Calculations with LDA in SIESTA were carried out for 10 crystals of space group R-3m that contain nitrogen. The table gives the resulting densities of states near the Fermi level. The structures used here are those obtained from a relaxation with r2SCAN. The mean atomic mass listed in the table is not a calculated result. It follows directly from the chemical formula.

| crystal | mean atomic mass (u) | DOS within 0.2 eV of the Fermi level (states/eV per atom) |
|---|---|---|
| YZrN2 | 52 | 0.24 |
| Zr2Ti2C3N | 41 | 0.24 |
| Zr3Hf2CN4 | 70 | 0.30 |
| Zr2Hf3N5 | 79 | 0.32 |
| Hf2Ti3CN4 | 57 | 0.37 |
| Nb5CN4 | 53 | 0.42 |
| Ti4VN5 | 31 | 0.46 |
| HfTi2V2N5 | 45 | 0.51 |
| TiVN2 | 32 | 0.58 |
| Hf2Cr3CN4 | 58 | 0.61 |

Taking the 4 crystals that contain zirconium as a group gives a mean density of states near the Fermi level of 0.28 states/eV per atom, compared with 0.49 states/eV per atom for the rest of the table. Within this set, the mean atomic mass shows no evident dependence on the density of states near the Fermi level.